## Results for oxygen vacancies: outward shift of the neighbours, defect formation energy and maximum shift of a host atom

The outward shift of the neighbours, defect formation energy and maximum shift of a host atom reported here for 7 oxygen vacancies are calculated values. They were obtained with MACE, using MACE-MPA-0+D3(BJ).

| crystal | crystal structure | defect | mean outward shift of neighbours (Å) | defect formation energy (eV) | max. shift of a host atom (Å) |
|---|---|---|---|---|---|
| BaTiO3 | Amm2 | O vacancy (next to 1 Ti), cell of 29 atoms | 0.3 | 5.20 | 0.298 |
| In2O3 | R3m | O vacancy (site 3 of 3), cell of 34 atoms | 0.2 | 3.27 | 0.368 |
| Bi2SeO2 | I4/mmm | O vacancy, cell of 24 atoms | 0.2 | 3.36 | 0.195 |
| LaYAl2O6 | R32 | O vacancy (6-fold site), cell of 39 atoms | 0.1 | 6.52 | 0.314 |
| MgSb2O6 | P4_2/mnm | O vacancy (site 1 of 2), cell of 35 atoms | 0.1 | 4.10 | 0.228 |
| CsAgO | I4/mmm | O vacancy, cell of 35 atoms | -0.1 | 3.29 | 0.142 |
| ZnO | P4_2/mnm | O vacancy, +3% biaxial strain in the (001) plane, cell of 31 atoms | -0.2 | 4.33 | 0.307 |

The outward shift of the neighbours does not follow the maximum shift of a host atom in any clear way for these crystals. The outward shift of the neighbours is largest for the O vacancy in BaTiO3 (0.3 Å) and smallest for the O vacancy in ZnO (-0.2 Å).